Comparing crystals of space group P-3m1 by maximum zone-centre phonon frequency without LO shift and bulk modulus

Using UPET and PET-MAD-S 1.6, we calculated the maximum zone-centre phonon frequency without LO shift and bulk modulus for 6 crystals of space group P-3m1, and the table shows the results.

| crystal | max. phonon at Γ, no LO shift (cm⁻¹) | bulk modulus (GPa) |
|---|---|---|
| LiCu3Sn2 | 316 | 70.68 |
| AlAuSn2 | 286 | 69.55 |
| NaLiTa2O4 | 645 | 145.64 |
| TaNbC2 | 708 | 239.90 |
| NaLiV2O4 | 747 | 167.47 |
| NaLiNb2O4 | 652 | 135.77 |

Of all the crystals here, TaNbC2 has the highest bulk modulus (239.90 GPa) and AlAuSn2 the lowest (69.55 GPa). Crystals with a higher maximum zone-centre phonon frequency without LO shift tend to have a higher bulk modulus as well, though not in every case. Compare NaLiV2O4 with TaNbC2. NaLiV2O4 has a higher maximum zone-centre phonon frequency without LO shift, 747 cm⁻¹ against 708 cm⁻¹, and still its bulk modulus, at 167.47 GPa, is lower than that of TaNbC2, at 239.90 GPa. Swap one element for the next one down its group and the bulk modulus changes, but not always in the same direction: NaLiV2O4 167.47 GPa, NaLiNb2O4 135.77 GPa, NaLiTa2O4 145.64 GPa.

Not all of these crystals are necessarily real. Calculations of this kind do not show which ones can be made, and a few exist only on paper.